**Calculated density and volume per atom of crystals with the bcc structure**

We calculate density and volume per atom for 14 crystals with the bcc structure with PBE+SOC, using the unnamed plane-wave code, and list them below.

\begin{tabular}{lrr}
\hline
crystal & density (g/cm³) & volume per atom (Å³) \\
\hline
Rb & 1.6 & 88.0 \\
K & 0.9 & 74.1 \\
Ba & 3.6 & 63.0 \\
La & 6.1 & 37.7 \\
Na & 1.0 & 37.0 \\
Lu & 9.9 & 29.3 \\
Te & 7.3 & 28.9 \\
Sn & 7.1 & 27.6 \\
Sb & 7.4 & 27.3 \\
Hf & 13.3 & 22.2 \\
Pt & 20.4 & 15.8 \\
Ir & 21.1 & 15.1 \\
Ru & 11.8 & 14.2 \\
Ni & 8.9 & 11.0 \\
\hline
\end{tabular}

Of all entries, Ni shows the smallest volume per atom, 11.0 Å³, and Rb the largest volume per atom, 88.0 Å³. Crystals with a higher density tend to have a smaller volume per atom. Compare Hf with Ni: the density of Hf is higher at 13.3 g/cm³ (against 8.9 g/cm³), but its volume per atom of 22.2 Å³ is larger than the 11.0 Å³ of Ni. Density is mean atomic mass over volume per atom. For Hf the volume per atom is larger than for Ni, but the mean atomic mass is also larger, 178.5 u against 58.7 u. That is why Hf ends up denser.